# Table of band gaps for crystals that contain selenium

This entry covers 11 crystals that contain selenium. Their band gaps were calculated with WC, using GPAW. All calculations start from structures that had been relaxed with PBE. Unlike the other columns, the mean atomic mass follows directly from the formula.

```
crystal      structure  mean atomic mass (u)  band gap (eV)
Pb5Te4Se          C2/m                162.54            0.6
Pb2TeSe           R-3m                155.24            0.5
Cd3PbTe2Se2         Pm                119.70            0.9
GeSn2Te2Se        P3m1                107.37            0.4
InCuSe2          I-42d                 84.08            0.0
Sn3SeS2          P-3m1                 83.20            0.0
NbV2MoSe8         Pmmm                 76.88            0.0
ZrTiSe4           Cmmm                 75.83            0.0
V4AlSe8          F-43m                 66.35            0.0
Zn2SeS             R3m                 60.45            1.2
Li3PSe2S2      P-42_1m                 34.23            1.9
```

Split the table into the 3 crystals that contain sulfur and the rest. The mean band gap is 1.0 eV for the first group and 0.3 eV for the second. No clear link between band gap and mean atomic mass appears here.

Band gaps calculated with WC are usually smaller than measured ones.